Here you'll find 7 crystals of four elements. For each, the elastic constant C44, elastic constant C11 and bulk modulus were calculated with GFN1-xTB in tblite. Calculations like these don't show whether all of these crystals can actually be made, and some of them exist only on paper.

| crystal | structure | C44 (GPa) | C11 (GPa) | bulk modulus (GPa) |
|---|---|---|---|---|
| ZnPb3Te3Se | P4/mmm | 17 | 133 | 80.6 |
| AlGa5As4P2 | R3 | 26 | 107 | 59.0 |
| Al3GaIn3P7 | R3m | 26 | 110 | 69.3 |
| Al3Ga2As3P2 | R3m | 28 | 116 | 65.3 |
| Si4GeSnC2 | P3m1 | 33 | 146 | 97.7 |
| AlB5As2P4 | P3m1 | 67 | 248 | 128.2 |
| TiSi4GeN8 | I-4 | 98 | 253 | 182.2 |

The elastic constant C11 ranges from 107 GPa for AlGa5As4P2 up to 253 GPa for TiSi4GeN8. On the whole, a higher elastic constant C11 goes along with a higher bulk modulus in this table. Al3Ga2As3P2 doesn't follow this tendency: its elastic constant C11 is higher than that of Al3GaIn3P7 (116 GPa against 110 GPa), yet its bulk modulus is lower (65.3 GPa against 69.3 GPa). The 3 crystals that contain gallium have a mean elastic constant C11 of 111 GPa, the others one of 195 GPa.